For 8 crystals with the rutile structure, the density of states near the Fermi level, formation energy and lattice parameter a were calculated with PBE in GPAW. The results are given below. The column for mean atomic mass is derived from the formula of each crystal and involves no calculation.

| crystal | DOS within 0.2 eV of the Fermi level (states/eV per atom) | formation energy (eV/atom) | a (Å) | mean atomic mass (u) |
|---|---|---|---|---|
| V2N | 0.921 | −0.8588 | 4.748 | 38.63 |
| Ag2B | 0.370 | 0.7776 | 5.084 | 75.52 |
| IrO2 | 0.500 | −0.7998 | 4.524 | 74.74 |
| Hg2B | 0.337 | 0.7983 | 5.844 | 137.33 |
| TaO2 | 0.411 | −2.5535 | 4.996 | 70.98 |
| Ti2N | 0.494 | −1.3034 | 4.958 | 36.58 |
| VO2 | 0.516 | −2.2932 | 4.601 | 27.65 |
| MgO2 | 1.643 | −0.8224 | 4.761 | 18.77 |

Crystals with a larger lattice parameter a tend to have a lower density of states near the Fermi level, though not without exception. The tendency does not hold for MgO2 and IrO2. Although MgO2 has a larger lattice parameter a (4.761 Å against 4.524 Å), its density of states near the Fermi level is higher (1.643 states/eV per atom against 0.500 states/eV per atom). A close match in lattice parameter a (4.748 Å for V2N, 4.761 Å for MgO2) does not carry over to density of states near the Fermi level, which is 0.921 states/eV per atom for V2N and 1.643 states/eV per atom for MgO2. The 4 crystals that contain oxygen have a mean lattice parameter a of 4.721 Å, against 5.159 Å for the others. Across the table, Hg2B is at the top end of the lattice parameter a range with 5.844 Å, and IrO2 is at the bottom end with 4.524 Å.